Band gap and maximum atomic spin moment across single layers that contain oxygen

The table lists the band gap and maximum atomic spin moment of 9 single layers that contain oxygen, all calculated with HSE06 in VASP. The crystal structures had been relaxed with PBEsol before these calculations.

| crystal | band gap (eV) | max. spin moment of an atom (μB) |
|---|---|---|
| CrIO | 1.82 | 2.945 |
| MnFeP2O6 | 0.00 | 4.538 |
| Cr3InCl4O4 | 3.65 | 2.919 |
| Cd2FeO6 | 0.00 | 3.181 |
| CrBrO | 2.99 | 2.918 |
| GaFeBr2O2 | 2.76 | 4.091 |
| MgMnH4O4 | 1.90 | 4.594 |
| CrOF | 4.10 | 2.901 |
| Cr2SBr2O | 2.39 | 3.052 |

The table shows a tendency for the maximum atomic spin moment to drop as the band gap rises. An exception appears between GaFeBr2O2 (band gap 2.76 eV, maximum atomic spin moment 4.091 μB) and CrIO (band gap 1.82 eV, maximum atomic spin moment 2.945 μB). The band gap is larger for GaFeBr2O2, but its maximum atomic spin moment is larger. MgMnH4O4 reaches the largest maximum atomic spin moment in the table (4.594 μB), while CrOF has the smallest (2.901 μB). Averaged over the 5 crystals that contain chromium, the maximum atomic spin moment is 2.947 μB. The remaining crystals average 4.101 μB.